**Exercise: surface energy, band gap and electron affinity of films that contain selenium**

The surface energy, band gap and electron affinity of 13 films that contain selenium are given below. These values come from calculations with PBEsol in GPAW.

```
crystal           crystal structure    film  surface energy (J/m²)  band gap (eV)  electron affinity (eV)
MgZn2SeS2(11-20)               P3m1   3.9 Å                    0.4           2.78                     3.3
MnZnSe2(11-20)                 P3m1   8.1 Å                    0.4           0.48                     4.5
Zn4SeS3(11-20)                 P3m1   3.8 Å                    0.4           2.92                     3.2
Mg3Se2S(010)                 Cmc2_1  10.8 Å                    0.5           2.72                     3.5
MgCdSe2(110)                  I-42d  10.6 Å                    0.4           1.92                     4.1
Ga2SeS(100)                  Pmn2_1   3.7 Å                    0.3           1.13                     4.7
NaInSe2(11-20)                 R-3m   5.9 Å                    0.5           0.96                     3.7
ZnCdSeS(11-20)                  R3m   8.0 Å                    0.3           1.75                     4.1
Zn5SeS4(100)                   Imm2   5.7 Å                    0.5           2.21                     3.7
ZnSe2(110)                     Pa-3   8.8 Å                    0.4           0.88                     4.3
KVSe2(001)                     C2/c   7.8 Å                    0.8           0.27                     3.8
RbLiSe(100)                  P4/nmm  20.5 Å                    0.4           2.16                     1.8
ZnHgSeS(11-20)                 P3m1   6.0 Å                    0.2           1.62                     4.2
```

The electron affinity ranges from 1.8 eV for RbLiSe(100) to 4.7 eV for Ga2SeS(100). So Ga2SeS(100) has the largest value, and RbLiSe(100) has the smallest. A tendency appears when we sort by the electron affinity. As the electron affinity becomes larger, the band gap mostly becomes smaller. Ga2SeS(100) and KVSe2(001) run against this tendency. Although Ga2SeS(100) has the larger electron affinity (4.7 eV, compared with 3.8 eV for KVSe2(001)), its band gap of 1.13 eV is larger than the 0.27 eV of KVSe2(001). Next, compare MgCdSe2(110) with NaInSe2(11-20). This comparison also goes against the tendency. The electron affinity is 4.1 eV for MgCdSe2(110) and 3.7 eV for NaInSe2(11-20), so the electron affinity of MgCdSe2(110) is larger. The band gap is 1.92 eV for MgCdSe2(110) and 0.96 eV for NaInSe2(11-20). Thus the band gap of MgCdSe2(110) is larger than that of NaInSe2(11-20).